For 12 crystals that contain platinum, the table gives the Debye temperature and volume per atom as calculated in UPET at the PET-OMat-S level.

| crystal | structure | elastic Debye temperature (K) | volume per atom (Å³) |
|---|---|---|---|
| Fe2Ni9Pt | Cmmm | 438.8 | 11.393 |
| NiPd3Pt2Si3 | Amm2 | 233.5 | 14.011 |
| Fe4Ni3Pt | P4/mmm | 421.6 | 11.917 |
| PdPtSi | half-Heusler | 234.5 | 15.684 |
| TaInPt | half-Heusler | 250.7 | 20.489 |
| CoNi4Cu2Pt | P3m1 | 381.3 | 11.882 |
| Al2AuPt | P2_1/c | 235.8 | 16.835 |
| Co4Ni2Cu5Pt | Pmm2 | 362.2 | 11.729 |
| CoNi2Pt | R3m | 401.1 | 12.333 |
| Co2Ni5Pt | I4/mmm | 438.4 | 11.526 |
| NiCu2Pt | Cm | 320.2 | 12.641 |
| Pt4Mo | I4/m | 309.1 | 15.458 |

The volume per atom and the Debye temperature tend to move in opposite directions: a larger volume per atom usually comes with a lower Debye temperature. TaInPt and NiPd3Pt2Si3 go against this tendency. TaInPt has the larger volume per atom (20.489 Å³ against 14.011 Å³), yet its Debye temperature is higher: 250.7 K against 233.5 K. Not all of these crystals are necessarily possible to make, and calculations of this kind cannot decide this. Some exist only on paper.